Calculated values of shear modulus and Debye temperature for crystals of three elements

This table collects calculated values of shear modulus and Debye temperature for 11 crystals of three elements. The calculations used PBEsol as implemented in Quantum ESPRESSO 7.5.

| crystal | shear modulus (GPa) | elastic Debye temperature (K) |
|---|---|---|
| K3BrCl2 (I4/mmm) | 9.3 | 208.77 |
| YIn2N3 (Immm) | 95.7 | 497.92 |
| CaPbSe2 (P4/mmm) | 29.9 | 241.80 |
| TaV2B6 (R-3m) | 233.4 | 889.67 |
| Al2NiRu (P4/mmm) | 109.3 | 559.78 |
| Cs4I3Br (Im-3m) | 8.2 | 123.75 |
| Mg4H5F3 (Imm2) | 37.7 | 639.92 |
| Na3LiCl4 (Pm-3m) | 16.5 | 331.44 |
| Ba3PbSe4 (Pm-3m) | 22.4 | 202.17 |
| Si2GeSn (Fmm2) | 32.5 | 319.64 |
| GaInN2 (Cm) | 73.8 | 467.90 |

Of all crystals in the table, TaV2B6 has the highest shear modulus, at 233.4 GPa. The lowest shear modulus belongs to Cs4I3Br, at 8.2 GPa. The shear modulus and the Debye temperature mostly rise together in this table. YIn2N3 and Mg4H5F3 form an exception. The shear modulus of YIn2N3 (95.7 GPa) is higher than that of Mg4H5F3 (37.7 GPa). Even so, the Debye temperature of YIn2N3 (497.92 K) is lower than that of Mg4H5F3 (639.92 K). The comparison of CaPbSe2 and Na3LiCl4 likewise runs against the tendency. CaPbSe2 has a shear modulus of 29.9 GPa, which is higher than the 16.5 GPa of Na3LiCl4. Its Debye temperature of 241.80 K is nevertheless lower than the 331.44 K of Na3LiCl4.